VASP 6.6.1 calculations with HSE06 gave the ionisation energy, electron affinity and minimum direct gap of the 12 films with (11-20) faces in the table. Relaxation of the structures had been done earlier, with LDA.

```
crystal           crystal structure    film  ionisation energy (eV)  electron affinity (eV)  minimum direct gap (eV)
GaInAsP(11-20)                  R3m   6.1 Å                     5.5                     4.6                      1.1
AlBAs2(11-20)                   R3m  12.8 Å                     5.1                     4.3                      1.4
Hg3TeS2(11-20)                 P3m1   8.5 Å                     5.7                     4.2                      1.4
InGaZnO4(11-20)                 R3m   6.6 Å                     7.3                     4.0                      3.4
Al3BAs4(11-20)                  R3m   7.7 Å                     5.6                     4.0                      1.7
B2SbAs(11-20)                   R3m   3.5 Å                     5.7                     3.8                      2.2
Cd2TeS(11-20)                  P3m1   8.6 Å                     6.1                     3.6                      2.5
Cd3Te2Se(11-20)                P3m1   8.9 Å                     5.9                     3.6                      2.3
AlGaPN(11-20)                  P3m1   8.6 Å                     5.3                     3.2                      2.1
ScInCu2O4(11-20)              P-3m1   8.1 Å                     4.9                     3.2                      1.8
ZnS(11-20)                      R3m   5.6 Å                     6.8                     2.9                      4.0
Y2Ni2SiTe(11-20)                R3m   8.6 Å                     3.2                     2.8                      0.5
```

Sorting by ionisation energy roughly sorts by minimum direct gap as well, with larger minimum direct gaps mostly among crystals of higher ionisation energy. An exception: Hg3TeS2(11-20) has a higher ionisation energy than AlGaPN(11-20) (5.7 eV against 5.3 eV), yet its minimum direct gap is smaller (1.4 eV against 2.1 eV). No crystal in the table exceeds InGaZnO4(11-20) in ionisation energy (7.3 eV), and none falls below Y2Ni2SiTe(11-20) (3.2 eV).